## Mean nearest-neighbour distance, work function and surface energy in films with (100) faces that contain silicon, computed values

Below are mean nearest-neighbour distance, work function and surface energy for 9 films with (100) faces that contain silicon. All numbers come from PBEsol calculations run in the unnamed code.

```
crystal          crystal structure    film  mean nearest-neighbour distance (Å)  work function (eV)  surface energy (J/m²)
Si5Ge4C(100)                  Imm2   7.5 Å                                 2.18                 4.8                  1.124
BaPt4Si4(100)                 I4/m  12.7 Å                                 2.47                 4.3                  1.368
CoNiSiGe(100)                 P2_1   9.0 Å                                 2.28                 4.8                  1.465
Si2GeSnC2(100)               I-4m2   5.2 Å                                 2.01                 5.0                  1.480
NiPdSi2(100)                Pmn2_1   6.8 Å                                 2.28                 4.7                  1.808
Ni4SiGe(100)                Pmn2_1   7.5 Å                                 2.34                 5.0                  2.001
ZrNi2Si2(100)               I4/mmm   9.3 Å                                 2.34                 4.6                  2.507
TaW2Si6(100)                  C2/m  11.9 Å                                 2.57                 4.3                  2.582
Ti2NiPtSi2(100)             Pmn2_1   7.4 Å                                 2.39                 4.6                  2.665
```

- At 2.57 Å, the mean nearest-neighbour distance of TaW2Si6(100) is the largest in the set, while Si2GeSnC2(100) sits at the bottom with 2.01 Å.
- Crystals with a larger work function mostly have a smaller mean nearest-neighbour distance, though not in every case.
- Ni4SiGe(100) and Si5Ge4C(100) go against this: Ni4SiGe(100) has the larger work function (5.0 eV against 4.8 eV), yet its mean nearest-neighbour distance is larger, 2.34 Å against 2.18 Å.